**Calculated net spin moments per atom for crystals of space group I4/mmm**

For 6 crystals of space group I4/mmm, the net spin moments per atom were calculated with MS2 using VASP, and the results are given below. Before these calculations, the structures had been relaxed with PBE. The mean atomic mass was not a result of the calculations. It followed directly from the formula.

```
crystal     net moment per atom (μB)  mean atomic mass (u)
Fe                              0.00                 55.84
Na2Ti2Sb2O                      0.15                 57.32
VO2                             0.33                 27.65
CsMn2P2                         0.80                 60.95
LaMn2Si2                        0.80                 60.99
Dy2TeO2                         1.96                 96.92
```

Of all entries, the net spin moment per atom of Dy2TeO2 was largest (1.96 μB), and that of Fe was smallest (0.00 μB). A higher mean atomic mass generally went together with a larger net spin moment per atom. One exception was Fe: its mean atomic mass was higher than that of VO2 (55.84 u against 27.65 u), yet its net spin moment per atom was smaller (0.00 μB against 0.33 μB).